Calculations with r2SCAN, run in VASP 6.6.1, supply the mean nearest-neighbour distance and density of the 16 crystals of three elements in the table. The mean atomic mass in the table follows from the formula and not from the calculations.

<table>
<tr><th>crystal</th><th>structure</th><th>mean atomic mass (u)</th><th>mean nearest-neighbour distance (Å)</th><th>density (g/cm³)</th></tr>
<tr><td>Al4PN3</td><td>Pm-3m</td><td>23</td><td>2.18</td><td>3.6</td></tr>
<tr><td>ScAl3N4</td><td>Pmm2</td><td>23</td><td>1.92</td><td>3.3</td></tr>
<tr><td>TiSiO4</td><td>I4_1md</td><td>23</td><td>1.79</td><td>4.3</td></tr>
<tr><td>LaTi2O6</td><td>I-42m</td><td>37</td><td>2.01</td><td>4.8</td></tr>
<tr><td>Zr2GeO6</td><td>C222</td><td>39</td><td>1.84</td><td>2.9</td></tr>
<tr><td>ZrVC2</td><td>P4/mmm</td><td>42</td><td>2.21</td><td>6.2</td></tr>
<tr><td>GaCuC</td><td>half-Heusler</td><td>48</td><td>2.21</td><td>7.3</td></tr>
<tr><td>Al2SbP</td><td>Cm</td><td>52</td><td>2.45</td><td>3.5</td></tr>
<tr><td>ZnCdO2</td><td>P-6m2</td><td>52</td><td>2.14</td><td>6.4</td></tr>
<tr><td>ZnSnO2</td><td>C2/m</td><td>54</td><td>2.09</td><td>6.7</td></tr>
<tr><td>CoRuSi2</td><td>P4/mmm</td><td>54</td><td>2.43</td><td>7.9</td></tr>
<tr><td>NaPbO2</td><td>P4/mmm</td><td>66</td><td>2.27</td><td>7.9</td></tr>
<tr><td>Al4InSb5</td><td>Cm</td><td>83</td><td>2.69</td><td>4.5</td></tr>
<tr><td>Ba3PN</td><td>Pm-3m</td><td>91</td><td>2.91</td><td>4.9</td></tr>
<tr><td>SrPdPt</td><td>P-4m2</td><td>130</td><td>2.92</td><td>10.7</td></tr>
<tr><td>Hg3Se2S</td><td>P3m1</td><td>132</td><td>2.62</td><td>7.7</td></tr>
</table>

Zr2GeO6 has the lowest density of the set and SrPdPt the highest, with 2.9 g/cm³ and 10.7 g/cm³. The density and the mean atomic mass mostly rise together in this table. One exception involves GaCuC and Al4InSb5. Although GaCuC has the higher density, with 7.3 g/cm³ against 4.5 g/cm³, its mean atomic mass of 48 u is lower than that of Al4InSb5, 83 u. Al4InSb5 has heavier atoms than GaCuC and is still the less dense crystal. Each atom occupies 30.6 Å³ on average, compared with 11.1 Å³, and this accounts for the difference. Of the crystals in the table, 4 contain aluminium. Their mean density is 3.7 g/cm³, against 6.5 g/cm³ for the remainder.